## Formation energy, mean nearest-neighbour distance and band gap across a set of crystals that contain rubidium

For this report, 6 crystals that contain rubidium were studied. Their formation energy, mean nearest-neighbour distance and band gap, as calculated with PBE in SIESTA, are shown in the table.

```
crystal	formation energy (eV/atom)	mean nearest-neighbour distance (Å)	band gap (eV)
Rb2Cd8AsP5 (P2/m)	-0.23	2.7454	0.00
Rb2Cd8As5P (Pm)	-0.25	2.8011	0.00
RbK3H4 (Pm-3m)	-0.31	2.9031	3.10
Rb3Au3Sb2 (R-3m)	-0.47	3.1334	1.26
Rb2P3 (Fmmm)	-0.54	2.7363	0.70
Rb2MoO4 (spinel)	-2.15	2.1151	4.28
```

- If the table is split, the 3 crystals that contain phosphorus give a mean band gap of 0.23 eV, and the remaining crystals give 2.88 eV.
- On the whole, the formation energy tends to be lower where the band gap is larger.
- RbK3H4 departs from this tendency: its band gap is larger than that of Rb2P3 (3.10 eV against 0.70 eV), yet its formation energy is higher (-0.31 eV/atom against -0.54 eV/atom).